The following table gives calculated values of the change in volume per atom and distance to the site's neighbours for 10 point defects in crystals that contain oxygen. All calculations were carried out with MACE-MPA-0 in MACE.

```
crystal	crystal structure	defect	change in volume (%)	mean distance to neighbours (Å)
ScAlO3	R32	25% Mg	3.979	2.145
AlInO3	R32	25% Sn	0.461	2.145
Re2MoO9	Cmmm	P-doped, cell of 24 atoms	4.912	2.124
MgTi2O5	Cmcm	Zr-doped, cell of 48 atoms	1.605	2.108
Zn3TeO6	R3	16.7% Fe	1.125	2.070
ZrHfO4	I-4m2	Ga-doped, cell of 30 atoms	-1.371	2.052
KTaO3	cubic perovskite	16.7% N	1.660	2.020
BaTiO3	Pmm2	Nb-doped, −3% biaxial strain in the (100) plane, cell of 40 atoms	0.824	2.009
ScTaO4	P2/c	12.5% Ir	-0.017	1.995
SiO2	P3_121	4.17% Al	2.491	1.747
```

No clear relation between the distance to the site's neighbours and the change in volume per atom appeared in this table. Of all the crystals listed, P-doped Re2MoO9 had the largest change in volume per atom and Ga-doped ZrHfO4 the smallest.